The table lists the lattice parameter c, band gap and mean nearest-neighbour distance of 9 crystals of space group P2, calculated with LDA in SIESTA 5.4.2.

| crystal | c (Å) | band gap (eV) | mean nearest-neighbour distance (Å) |
|---|---|---|---|
| MgZnW2O8 | 4.8796 | 3.1 | 1.87 |
| ScCuW2O8 | 4.9244 | 0.9 | 1.88 |
| ZnCdWMoO8 | 4.9329 | 2.4 | 1.88 |
| ZnCdW2O8 | 4.9486 | 2.8 | 1.88 |
| InCuW2O8 | 4.9530 | 0.7 | 1.89 |
| MgCdWMoO8 | 4.9618 | 2.5 | 1.88 |
| AuMo2SbO8 | 5.3957 | 0.6 | 1.88 |
| ZrHfTiNbO8 | 5.7581 | 0.0 | 1.98 |
| ZrHfNbMoO8 | 5.7624 | 0.0 | 2.01 |

ZrHfNbMoO8 has the largest lattice parameter c of all entries, 5.7624 Å, while MgZnW2O8 has the smallest lattice parameter c, 4.8796 Å. A larger mean nearest-neighbour distance is mostly accompanied by a larger lattice parameter c in this table. An exception is InCuW2O8: its mean nearest-neighbour distance is larger than that of AuMo2SbO8 (1.89 Å against 1.88 Å), yet its lattice parameter c is smaller (4.9530 Å against 5.3957 Å). For the 6 crystals that contain tungsten, the mean lattice parameter c is 4.9334 Å. For the remaining crystals it is 5.6387 Å. Measured band gaps are generally larger than those calculated with LDA.